# Maximum shift of a host atom and defect formation energy of point defects in crystals that contain nickel

14 point defects in crystals that contain nickel were calculated with MACE-MPA-0 in MACE 0.3.16. The table gives their maximum shift of a host atom and defect formation energy.

| crystal | crystal structure | defect | max. shift of a host atom (Å) | defect formation energy (eV) |
|---|---|---|---|---|
| Al5Ni | Cmmm | Al vacancy (site 1 of 3), cell of 35 atoms | 0.56 | 0.144 |
| NiSi3P4 | I-42m | Ni-on-P antisite, cell of 32 atoms | 0.55 | 0.913 |
| SrNi2Ge | P6_3/mmc | Sr interstitial, cell of 33 atoms | 0.50 | 2.793 |
| Ni2B | I4/mcm | B interstitial, cell of 25 atoms | 0.40 | 2.953 |
| Al4NiPt3 | R3 | B interstitial, −0.5% biaxial strain in the (0001) plane, cell of 33 atoms | 0.28 | 1.968 |
| Ni3S4 | Fd-3m | Ni-on-S antisite, cell of 28 atoms | 0.27 | 1.685 |
| Al5Ni2Cu2Pt | P3m1 | Al-on-Cu antisite (next to 7 Al, 3 Cu and 1 Pt), cell of 30 atoms | 0.14 | -0.234 |
| Al3NiAg2 | P4/mmm | Ag-on-Ni antisite, cell of 24 atoms | 0.14 | 1.791 |
| NiS2 | Pa-3 | Ni vacancy, cell of 23 atoms | 0.08 | 0.707 |
| Ni3N | P6_322 | Ni vacancy, cell of 23 atoms | 0.07 | 0.744 |
| Al2CoNi | P4/mmm | Ni vacancy, cell of 31 atoms | 0.05 | 1.213 |
| FeNiN | P4/mmm | Ni vacancy, cell of 23 atoms | 0.04 | 0.676 |
| Th2Ni17 | P6_3/mmc | Th vacancy (18-fold site), cell of 37 atoms | 0.03 | 5.720 |
| Al2NiRh | P4/mmm | Ni-on-Rh antisite, cell of 32 atoms | 0.03 | 0.953 |

The maximum shift of a host atom and the defect formation energy do not follow each other in any clear way here. Defect energies are for neutral defects, with atoms exchanged with the pure elements.